Using GPAW with PBE, I obtained densities of states near the Fermi level for 17 crystals of three elements. These are listed in the table. Before these calculations, I had relaxed the crystal structures with r2SCAN. The mean atomic mass is not a result of the calculations. It follows directly from the formula.

```
crystal	structure	mean atomic mass (u)	DOS within 0.2 eV of the Fermi level (states/eV per atom)
SiGeSn2	Pmm2	84.5	0.061
In2BSb3	Imm2	101.0	0.068
IrMoO5	Amm2	52.6	0.268
Al3Cu2Rh	Fmm2	51.8	0.295
Al3Cu2Ir	Fmm2	66.7	0.329
Cu2SiP2	Pmmm	43.4	0.403
ZrMoN2	P-6m2	53.8	0.404
HfMoSi2	Pmm2	82.7	0.451
TiMoSi2	Pmm2	50.0	0.470
NbWC	P4/nmm	96.3	0.470
HgCdTe2	P4/mmm	142.1	0.491
Al2WMo	C2/m	83.4	0.525
Ti4Si3C	Fmmm	36.0	0.525
InSiPb	P6_3/mmc	116.7	0.537
TiMoSi4	Amm2	42.7	0.560
Ti3TaSi4	Pmmm	54.6	0.596
HfMoS4	Cmmm	67.1	0.786
```

In this table, knowing the mean atomic mass of a crystal tells me little about its density of states near the Fermi level. The highest density of states near the Fermi level in the table belongs to HfMoS4 (0.786 states/eV per atom), the lowest to SiGeSn2 (0.061 states/eV per atom). I obtain almost equal mean atomic masses for Al3Cu2Ir and HfMoS4, 66.7 u and 67.1 u, yet a density of states near the Fermi level of 0.329 states/eV per atom for Al3Cu2Ir and 0.786 states/eV per atom for HfMoS4.